None of the numbers in this table were measured. They are the mean nearest-neighbour distance and surface energy of 10 films with (010) faces that contain silicon, computed with PET-MAD-S 1.6 in UPET.

```
crystal         crystal structure    film  mean nearest-neighbour distance (Å)  surface energy (J/m²)
La3SiI5(010)                  P-1   8.7 Å                                 3.01                  0.091
ZrHfSi2(010)               Pmc2_1   5.3 Å                                 2.54                  2.300
TiSi(010)                    Cmmm  12.6 Å                                 2.61                  1.282
LaSi(010)                    Pnma   5.9 Å                                 2.76                  1.014
VW2Si4Ge2(010)               Fmmm   4.0 Å                                 2.51                  1.762
PdPtSi2(010)               P2_1/m   7.1 Å                                 2.38                  1.514
Hf2SiSn(010)               P2_1/m   3.9 Å                                 2.70                  1.513
TiPdSi2(010)               Pmn2_1  11.4 Å                                 2.52                  0.994
Ge2SiN4(010)               P2_1/m   7.5 Å                                 1.73                  2.499
Sr2Si(010)                   Pnma   7.7 Å                                 3.05                  0.713
```

As a rule of thumb, the mean nearest-neighbour distance runs against the surface energy here. A crystal whose surface energy is higher mostly has a mean nearest-neighbour distance that is smaller. One exception is Hf2SiSn(010). Its surface energy of 1.513 J/m² is higher than the 0.994 J/m² of TiPdSi2(010), but its mean nearest-neighbour distance, at 2.70 Å, is larger than that of TiPdSi2(010), at 2.52 Å.